Densities of states near the Fermi level of crystals of three elements

What follows is a table of densities of states near the Fermi level for 14 crystals of three elements, computed with rev-vdW-DF2 in CP2K 2026.2. Unlike the other columns, the mean atomic mass follows from the formula alone.

\begin{tabular}{lrrr}
\hline
crystal & structure & DOS within 0.2 eV of the Fermi level (states/eV per atom) & mean atomic mass (u) \\
\hline
NbSiC2 & P-3m1 & 0.19 & 36 \\
Ni2SiGe & Pmc2\_1 & 0.30 & 55 \\
TaSnS4 & P-6m2 & 0.55 & 71 \\
YAgSi & P-62m & 0.16 & 75 \\
LaAlGe & I4\_1md & 0.19 & 80 \\
Cu2AgSb & F-43m & 0.34 & 89 \\
Ta3Si2Ge4 & C2 & 0.39 & 99 \\
NaAg4Sb2 & R-3m & 0.31 & 100 \\
TaSnSe4 & P-6m2 & 0.58 & 103 \\
HfTaSe4 & P-6m2 & 0.50 & 113 \\
NbMoTe4 & Cm & 0.62 & 117 \\
TaSnTe4 & P-6m2 & 0.83 & 135 \\
WSnTe4 & P-6m2 & 0.41 & 135 \\
AuSn2Pb2 & Ccc2 & 0.53 & 170 \\
\hline
\end{tabular}

Of all entries, TaSnTe4 shows the highest density of states near the Fermi level, 0.83 states/eV per atom, and YAgSi the lowest, 0.16 states/eV per atom. By and large, the mean atomic mass is higher for crystals whose density of states near the Fermi level is higher.

TaSnS4 goes against this: its density of states near the Fermi level is higher than that of NaAg4Sb2 (0.55 states/eV per atom against 0.31 states/eV per atom), yet its mean atomic mass is lower, 71 u against 100 u. For the 3 entries that contain tellurium, the mean density of states near the Fermi level comes to 0.62 states/eV per atom. The remaining crystals average 0.37 states/eV per atom. In the series TaSnS4 0.55 states/eV per atom, TaSnSe4 0.58 states/eV per atom, TaSnTe4 0.83 states/eV per atom, each step down the group increases the density of states near the Fermi level.